For this table we took 13 point defects in crystals that contain oxygen and ran HSE06 calculations in the unnamed code to get their maximum gap near the Fermi level and distance to the site's neighbours.

| crystal | crystal structure | defect | max. gap near the Fermi level (eV) | mean distance to neighbours (Å) |
|---|---|---|---|---|
| Y2Si2O7 | C2/m | 10% Sc | 6.620 | 2.14 |
| MgAl2O4 | Cmcm | 2.5% S | 6.208 | 2.20 |
| ScNbO4 | P2/c | Y-doped, cell of 24 atoms | 5.217 | 2.24 |
| TiZnO3 | R-3 | 25% Cd | 4.810 | 2.29 |
| SrO2 | Cmcm | 12.5% Ba | 4.399 | 2.64 |
| In2Ge2O7 | C2/m | 25% Si | 4.065 | 1.64 |
| NiO | R-3m | Pb-doped, cell of 28 atoms | 2.876 | 2.36 |
| KNbO3 | Amm2 | F-doped, cell of 40 atoms | 2.778 | 2.24 |
| ZrO2 | Pca2_1 | Ag-doped, cell of 24 atoms | 2.775 | 2.30 |
| Al4Bi2O9 | Pbam | Ti-doped, cell of 30 atoms | 2.553 | 1.97 |
| SrLu2O4 | Cmcm | In-doped, cell of 28 atoms | 2.010 | 2.63 |
| Bi2SeO2 | I4/mmm | 10% Ga | 1.328 | 1.89 |
| Mg3Nb6O11 | P-3m1 | P-doped, cell of 40 atoms | 0.388 | 2.42 |

Knowing the distance to the site's neighbours of a crystal in this set told us little about its maximum gap near the Fermi level. Of all the crystals, SrO2 with 12.5% Ba had the largest distance to the site's neighbours, 2.64 Å, and In2Ge2O7 with 25% Si had the smallest distance to the site's neighbours, 1.64 Å.